We calculated the maximum atomic spin moment, maximum gap near the Fermi level and distance to the site's neighbours of 6 point defects in crystals that contain oxygen with r2SCAN, using VASP 6.6.1, and list them in the following table.

| crystal | crystal structure | defect | max. spin moment of an atom (μB) | max. gap near the Fermi level (eV) | mean distance to neighbours (Å) |
|---|---|---|---|---|---|
| ZrCrO3 | Pnma | 4.17% N | 3.656 | 0.3 | 2.082 |
| NaTlO2 | R-3m | N-doped, cell of 28 atoms | 0.542 | 0.5 | 2.431 |
| CaO | rock salt | 12.5% Ge | 0.714 | 0.9 | 2.655 |
| AlInCu2O4 | P2/m | N-doped, cell of 32 atoms | 0.181 | 1.5 | 1.974 |
| Mg4ZnO5 | C2/m | Ag-doped, cell of 30 atoms | 0.421 | 2.2 | 2.251 |
| Sc3InO6 | Cm | 11.1% Zn | 0.202 | 3.9 | 2.185 |

Of all entries, Sc3InO6 with 11.1% Zn has the largest maximum gap near the Fermi level, at 3.9 eV, and ZrCrO3 with 4.17% N the smallest maximum gap near the Fermi level, at 0.3 eV. Across the table, a larger maximum atomic spin moment generally occurs with a smaller maximum gap near the Fermi level. The trend does not hold for CaO with 12.5% Ge and N-doped NaTlO2, among others: CaO with 12.5% Ge has the larger maximum atomic spin moment of the two (0.714 μB against 0.542 μB) but a larger maximum gap near the Fermi level (0.9 eV against 0.5 eV).